# Computed maximum shift of a host atom, outward shift of the neighbours and defect formation energy across indium vacancies

Each of the 10 indium vacancies in the table was calculated with MACE-MPA-0 in MACE, and the rows give the resulting maximum shift of a host atom, outward shift of the neighbours and defect formation energy.

```
crystal      crystal structure                                                                defect  max. shift of a host atom (Å)  mean outward shift of neighbours (Å)  defect formation energy (eV)
InBAsP                    P3m1                                          In vacancy, cell of 35 atoms                          0.714                                  -0.4                           0.6
InCu3O2                   R-3m                                          In vacancy, cell of 23 atoms                          0.358                                  -0.4                           0.4
GaIn3Sb2As2              P-4m2                           In vacancy (next to 4 As), cell of 31 atoms                          0.296                                  -0.3                           2.0
GaInCuO4                   R3m                                          In vacancy, cell of 27 atoms                          0.275                                   0.2                           5.5
GaIn3P4                    R3m                            In vacancy (site 2 of 3), cell of 31 atoms                          0.260                                  -0.2                           2.8
GaIn4P5                    R3m                            In vacancy (site 2 of 4), cell of 29 atoms                          0.232                                  -0.2                           3.2
Al3InO6                     R3                                          In vacancy, cell of 39 atoms                          0.219                                   0.1                           6.9
Sc3In2N5                  C2/m                                          In vacancy, cell of 29 atoms                          0.168                                   0.1                           2.0
ScAlInN3                  P3m1                                          In vacancy, cell of 23 atoms                          0.120                                   0.1                           2.2
Zr4AlInN2                P-6m2  In vacancy, −2% biaxial strain in the (0001) plane, cell of 31 atoms                          0.035                                   0.0                           1.6
```

As a rule, where the defect formation energy is higher, the outward shift of the neighbours is larger too. The tendency does not hold for the In vacancy in GaIn4P5 compared with the In vacancy in Sc3In2N5. With 3.2 eV its defect formation energy is higher than the 2.0 eV of the In vacancy in Sc3In2N5, while its outward shift of the neighbours of -0.2 Å is smaller than 0.1 Å. For the 3 crystals that contain phosphorus, the outward shift of the neighbours averages -0.3 Å. The others average 0.0 Å. The defect energies are given for neutral defects, with atoms exchanged with the pure elements.